### Computed values of mean nearest-neighbour distance, density and minimum direct gap for crystals that contain oxygen

For 10 crystals that contain oxygen, the table gives the mean nearest-neighbour distance, density and minimum direct gap as calculated with PBE+D3(BJ) in GPAW 26.7.0.

| crystal | structure | mean nearest-neighbour distance (Å) | density (g/cm³) | minimum direct gap (eV) |
|---|---|---|---|---|
| AlH3O3 | P2_1/c | 1.1118 | 2.54 | 5.6 |
| LiHO | Pmc2_1 | 1.3121 | 1.71 | 4.7 |
| SeO2 | Pmc2_1 | 1.7089 | 4.17 | 3.7 |
| GeO2 | P4_12_12 | 1.7797 | 3.95 | 3.1 |
| SbOF | P2_1/c | 2.0611 | 5.60 | 3.0 |
| TiO2 | CdI2 type | 1.9737 | 3.83 | 2.6 |
| Ga2O3 | R-3c | 1.9677 | 6.16 | 2.6 |
| WMoO4 | Cm | 2.0293 | 8.33 | 1.4 |
| CeSO | half-Heusler | 2.6229 | 5.62 | 1.2 |
| NiO2 | P-3m1 | 1.8799 | 5.00 | 1.1 |

On the whole, a larger minimum direct gap goes with a smaller mean nearest-neighbour distance. SbOF and NiO2 depart from this pattern. The minimum direct gap is larger for SbOF (3.0 eV) than for NiO2 (1.1 eV), yet the mean nearest-neighbour distance of SbOF, at 2.0611 Å, is larger than the 1.8799 Å found for NiO2. No crystal here exceeds AlH3O3 in minimum direct gap, and none falls below NiO2.